Using PBE in Quantum ESPRESSO 7.5, we computed the electron affinity, minimum direct gap and ionisation energy of 7 films with (010) faces. The table summarizes these results.

| crystal | crystal structure | film | electron affinity (eV) | minimum direct gap (eV) | ionisation energy (eV) |
|---|---|---|---|---|---|
| Sc5InN6(010) | Cmmm | 20.5 Å | 3.6 | 0.383 | 3.93 |
| ZnBe3O4(010) | Amm2 | 6.8 Å | 3.9 | 0.501 | 4.39 |
| SnPbTeS(010) | Cm | 8.8 Å | 3.6 | 1.128 | 4.56 |
| SbAsTe2S(010) | C2/m | 8.1 Å | 3.9 | 1.207 | 4.85 |
| K2TaAgS4(010) | Fddd | 10.1 Å | 3.4 | 1.743 | 5.05 |
| Mg3Zn3Se5S(010) | Cm | 18.5 Å | 4.0 | 1.963 | 5.97 |
| Zr2SO3(010) | – | 10 Å, S at the surface | 4.7 | 2.287 | 6.95 |

The ionisation energy and the minimum direct gap order these crystals identically. The minimum direct gap reaches its maximum of 2.287 eV for Zr2SO3(010). Its minimum, 0.383 eV, belongs to Sc5InN6(010).